We calculate the ionisation energy, electron affinity and minimum direct gap of 6 films with (10-10) faces with PBEsol+D3(BJ) in GPAW 26.7.0, and the table below gives the results. A relaxation with PBEsol provides the crystal structures for these calculations.

```json
[
  {"crystal": "SiC(10-10)", "crystal structure": "P6_3mc", "film": "10.7 Å, H-capped", "ionisation energy (eV)": 4.88, "electron affinity (eV)": 2.35, "minimum direct gap (eV)": 2.533},
  {"crystal": "ZnBe3Cd2Te3Se3(10-10)", "crystal structure": "P31m", "film": "6.1 Å", "ionisation energy (eV)": 5.66, "electron affinity (eV)": 3.55, "minimum direct gap (eV)": 2.117},
  {"crystal": "GaN(10-10)", "crystal structure": "wurtzite", "film": "5.5 Å", "ionisation energy (eV)": 5.81, "electron affinity (eV)": 3.82, "minimum direct gap (eV)": 2.117},
  {"crystal": "GaSb(10-10)", "crystal structure": "wurtzite", "film": "3.7 Å", "ionisation energy (eV)": 4.84, "electron affinity (eV)": 3.57, "minimum direct gap (eV)": 1.651},
  {"crystal": "AlAs(10-10)", "crystal structure": "wurtzite", "film": "10.4 Å", "ionisation energy (eV)": 5.28, "electron affinity (eV)": 3.77, "minimum direct gap (eV)": 1.650},
  {"crystal": "GaInO3(10-10)", "crystal structure": "P6_3/mmc", "film": "11.5 Å", "ionisation energy (eV)": 6.08, "electron affinity (eV)": 5.10, "minimum direct gap (eV)": 1.093}
]
```

In most cases, a larger electron affinity goes with a higher ionisation energy. GaSb(10-10) and SiC(10-10) go against this tendency: GaSb(10-10) has the larger electron affinity (3.57 eV against 2.35 eV), yet its ionisation energy is lower, 4.84 eV against 4.88 eV. GaSb(10-10) gives the lowest ionisation energy we find in this table, 4.84 eV, while GaInO3(10-10) gives the highest ionisation energy, 6.08 eV.